**Calculated volume per atom, effective electron mass and effective hole mass of crystals of space group Pm**

Listed below are the volume per atom, effective electron mass and effective hole mass of 9 crystals of space group Pm, as calculated with PBEsol in VASP.

<table>
<tr><th>crystal</th><th>volume per atom (Å³)</th><th>electron mass (mₑ)</th><th>hole mass (mₑ)</th></tr>
<tr><td>Al2Ga5InAs8</td><td>23.38</td><td>0.043</td><td>0.1</td></tr>
<tr><td>Al3Ga2InAs6</td><td>23.64</td><td>0.064</td><td>0.2</td></tr>
<tr><td>GePbTe2</td><td>30.87</td><td>0.160</td><td>0.2</td></tr>
<tr><td>Al2Ga2SbP3</td><td>22.18</td><td>0.146</td><td>0.2</td></tr>
<tr><td>GaIn2BN4</td><td>11.63</td><td>0.141</td><td>0.3</td></tr>
<tr><td>Ga7BP8</td><td>18.80</td><td>0.259</td><td>0.3</td></tr>
<tr><td>MgZn5Cd2O8</td><td>12.84</td><td>0.105</td><td>0.4</td></tr>
<tr><td>SiC3N4</td><td>7.44</td><td>0.751</td><td>0.7</td></tr>
<tr><td>TiCdH2O4</td><td>9.44</td><td>1.600</td><td>1.1</td></tr>
</table>

An inverse relation between volume per atom and effective hole mass is seen: the crystals with a larger volume per atom mostly show a smaller effective hole mass. One deviation is seen for GePbTe2 compared with Al2Ga5InAs8: the volume per atom is larger for GePbTe2 (30.87 Å³) than for Al2Ga5InAs8 (23.38 Å³), whereas the effective hole mass of GePbTe2 (0.2 mₑ) is larger than that of Al2Ga5InAs8 (0.1 mₑ). The volume per atom is largest for GePbTe2 (30.87 Å³) and smallest for SiC3N4 (7.44 Å³). For the remaining crystals the mean volume per atom is 15.17 Å³, whereas for the 3 crystals that contain aluminium it is 23.07 Å³.